# Table of gap between filled and empty levels and maximum atomic spin moment for point defects in crystals that contain oxygen

The data cover 10 point defects in crystals that contain oxygen. Their gap between filled and empty levels and maximum atomic spin moment were computed in VASP at the HSE06 level. Atomic positions and cells were relaxed beforehand with r2SCAN.

| crystal | crystal structure | defect | gap between filled and empty levels (eV) | max. spin moment of an atom (μB) |
|---|---|---|---|---|
| BiFeO3 | R3c | Na-doped, cell of 40 atoms | 0.0 | 4.1 |
| TiNiO3 | R-3 | 12.5% Fe | 1.9 | 3.7 |
| NiO | rock salt | 3.7% Au | 0.0 | 1.7 |
| WO3 | P4/nmm | Lu-doped, cell of 32 atoms | 0.0 | 1.2 |
| GeO2 | P4_12_12 | Ge vacancy, cell of 23 atoms | 2.7 | 0.9 |
| ZrGeO4 | I4_1/a | Ta-doped, cell of 24 atoms | 1.8 | 0.8 |
| SrTiO3 | cubic perovskite | Ir-doped, cell of 40 atoms | 0.9 | 0.7 |
| SiO2 | rutile | 12.5% Na | 0.0 | 0.4 |
| ZrO2 | P4_2/nmc | 6.25% Ag | 1.5 | 0.3 |
| YTaO4 | P2/c | Sr-doped, cell of 24 atoms | 0.0 | 0.1 |

Knowing the gap between filled and empty levels of a crystal here gives no clear hint about its maximum atomic spin moment.